**Net spin moment per atom, volume per atom and formation energy across a set of crystals that contain cobalt**

Using VASP 6.6.1 with PBE, the net spin moment per atom, volume per atom and formation energy were calculated for 10 crystals that contain cobalt, and the results are gathered in the table. The mean atomic mass is not a calculated result but follows directly from the chemical formula.

| crystal | net moment per atom (μB) | volume per atom (Å³) | formation energy (eV/atom) | mean atomic mass (u) |
|---|---|---|---|---|
| LaCo2BP (Cmcm) | 0.00 | 14.27 | −0.55 | 59.7 |
| La5CoGe3 (P6_3/mcm) | 0.00 | 28.18 | −0.58 | 107.9 |
| La7Co2Ag (P4/mbm) | 0.00 | 29.32 | −0.13 | 119.8 |
| CoAsP3 (C2/c) | 0.00 | 16.01 | −0.22 | 45.4 |
| YCoAs (P6_3/mmc) | 0.00 | 18.36 | −0.87 | 74.3 |
| V4Co2C (Fd-3m) | 0.25 | 11.47 | −0.30 | 47.7 |
| Lu3GaCo6Ni2 (P6_3/mmc) | 0.57 | 14.27 | −0.34 | 88.8 |
| LuCo2 (cubic Laves) | 0.64 | 14.75 | −0.26 | 97.6 |
| Mn4CoNi3Ge4 (Pm) | 1.02 | 12.96 | −0.23 | 62.1 |
| AlInFe2Co4 (R-3m) | 1.26 | 12.46 | −0.14 | 61.2 |

- The 3 crystals that contain lanthanum have a mean net spin moment per atom of 0.00 μB, compared with 0.53 μB for the rest.
- Broadly, crystals with a larger volume per atom tend to have a smaller net spin moment per atom.
- Not every crystal follows this pattern. Compare LuCo2 and V4Co2C, whose volume per atom values are 14.75 Å³ and 11.47 Å³, respectively. Although the volume per atom of LuCo2 is larger, its net spin moment per atom (0.64 μB) is larger than that of V4Co2C (0.25 μB).